### Crystals that contain sulfur: volume per atom and density

Values of volume per atom and density for 17 crystals that contain sulfur. They were calculated in the unnamed code with rVV10.

```
crystal,structure,volume per atom (Å³),density (g/cm³)
Al2Si2TeS,P2/m,24.924,3.0
Sc2GeTe2S2,R3m,26.278,4.3
PtSn2Se3S3,Cm,23.678,6.0
SnSb2Te3S,Cm,32.087,5.7
NbMoS4,P-6m2,19.289,4.5
Ti3WTe2Se5S,P3m1,23.240,6.0
Ge4TeSeS2,Pm,25.144,4.6
Nb2S3O,Pm,18.904,4.4
W2MoS6,Cm,18.537,6.5
BiSbSe2S,P2/m,27.991,6.2
CrReS4,P-6m2,17.242,5.9
PbS2,P4_2/nmc,27.019,5.6
Pt2WSnS8,Cm,20.889,6.3
H2C8SNF3,P-1,11.679,1.9
Bi4Se3S3,Pm,27.782,7.0
Nb2Sn2TeSeS6,P3m1,23.384,4.9
VGe2BiS5,P3m1,21.742,4.8
```

Volume per atom ranges from 11.679 Å³ for H2C8SNF3 to 32.087 Å³ for SnSb2Te3S. The volume per atom does not follow the density in any clear way in these data. For density: take the mean atomic mass in u, divide by the volume per atom in Å³, and multiply by 1.6605. The result is in g/cm³. Mean volume per atom: 25.843 Å³ for the 6 crystals that contain tellurium, 21.341 Å³ for the rest.

Some of these crystals exist only on paper. Calculations of this kind cannot tell which ones can be made.